In this round I calculated density, formation energy and mean nearest-neighbour distance for 11 crystals that contain carbon using VASP with PBEsol, and I list the values here. The column of mean atomic mass is derived from the formula of each crystal rather than calculated.

| crystal | structure | density (g/cm³) | formation energy (eV/atom) | mean atomic mass (u) | mean nearest-neighbour distance (Å) |
|---|---|---|---|---|---|
| TiMoSnC | Pmm2 | 6.58 | 0.7452 | 68.63 | 2.1999 |
| Ge3Pb4C | Amm2 | 7.83 | 0.6812 | 132.34 | 2.5230 |
| Ge3Sn2Pb2C | R3m | 6.84 | 0.5255 | 110.22 | 2.5067 |
| TaSi2C3 | I-4m2 | 6.52 | 0.0789 | 45.53 | 1.9333 |
| BaPd2CS | P4mm | 7.34 | -0.2251 | 78.85 | 2.4227 |
| Hf3TaC4 | P-43m | 10.54 | -0.2636 | 95.56 | 2.1046 |
| Ta2AlC3 | Cmcm | 11.13 | -0.3589 | 70.82 | 2.1615 |
| Ta4MoC5 | C2/m | 13.49 | -0.5251 | 87.98 | 2.1820 |
| Ta2NbC3 | I4/mmm | 12.37 | -0.6647 | 81.81 | 2.2060 |
| Hf3Ti2Nb2C7 | Imm2 | 9.53 | -0.8866 | 64.36 | 2.2125 |
| Hf4CN2 | Cccm | 13.49 | -1.4335 | 107.71 | 2.2195 |

TiMoSnC comes out with the highest formation energy in the table, 0.7452 eV/atom, while the lowest formation energy, -1.4335 eV/atom, belongs to Hf4CN2. As far as I can see, the formation energy tends to run against the density: where the density is higher, the formation energy is usually lower. The trend fails for Ge3Pb4C and TaSi2C3. Ge3Pb4C leads in density, 7.83 g/cm³ to 6.52 g/cm³, and yet its formation energy of 0.6812 eV/atom is higher than the 0.0789 eV/atom of TaSi2C3. Averaged over the 3 crystals that contain hafnium, the formation energy is -0.8612 eV/atom. For the rest it is 0.0321 eV/atom.